**Calculated minimum direct gaps for crystals of two elements**

Calculations with HSE06 in Quantum ESPRESSO supplied the minimum direct gaps for the 14 crystals of two elements listed here. The geometries were not optimised in these calculations but taken from an earlier relaxation with PBE. The mean atomic mass in the table is not a result of the calculations. It follows directly from the chemical formula.

\begin{tabular}{lrr}
\hline
crystal & minimum direct gap (eV) & mean atomic mass (u) \\
\hline
CdS (zinc blende) & 1.86 & 72.2 \\
SiC (R-3m) & 2.73 & 20.0 \\
BaS (zinc blende) & 4.32 & 84.7 \\
AlP (zinc blende) & 4.06 & 29.0 \\
AlN (wurtzite) & 5.36 & 20.5 \\
La2O3 (P6/mmm) & 3.27 & 65.2 \\
Y2O3 (P-3m1) & 5.84 & 45.2 \\
SrCl2 (fluorite) & 6.79 & 52.8 \\
Cs2S (antifluorite) & 3.34 & 99.3 \\
Rb2S (antifluorite) & 3.16 & 67.7 \\
BaCl2 (fluorite) & 6.84 & 69.4 \\
YCl3 (ReO3 type) & 5.85 & 48.8 \\
BaF2 (fluorite) & 8.63 & 58.4 \\
K2S3 (Cmc2\_1) & 2.41 & 34.9 \\
\hline
\end{tabular}

In this table, the mean atomic mass and the minimum direct gap show no clear relation to each other. The 3 crystals that contain barium have a mean minimum direct gap of 6.60 eV, the others one of 4.06 eV.